We calculated c-axis product of resistivity and mean free path and Fermi velocity for 8 crystals of two elements with PBE in FLEUR, and the results are collected in the table below. All structures used here come from an earlier relaxation with PBEsol. The mean atomic mass column is worked out from the formula and is not an output of the calculations.

```
crystal,structure,c-axis product of resistivity and mean free path (×10⁻¹⁶ Ω m²),mean Fermi velocity (×10⁵ m/s),mean atomic mass (u)
NbRh,P4/mmm,5.5,6.21,97.9
AgAu,P4/mmm,9.8,12.06,152.4
TiAl,P4/mmm,10.2,3.76,37.4
GaAg,WC type,10.3,11.74,88.8
TiH2,I4/mmm,13.9,2.52,16.6
CuPt,R-3m,14.5,7.55,129.3
HfH2,I4/mmm,17.7,5.04,60.2
LiPt,WC type,28.7,8.70,101.0
```

We could not find any clear link between Fermi velocity and c-axis product of resistivity and mean free path in these results. For c-axis product of resistivity and mean free path, the range runs from 5.5 ×10⁻¹⁶ Ω m² for NbRh up to 28.7 ×10⁻¹⁶ Ω m² for LiPt.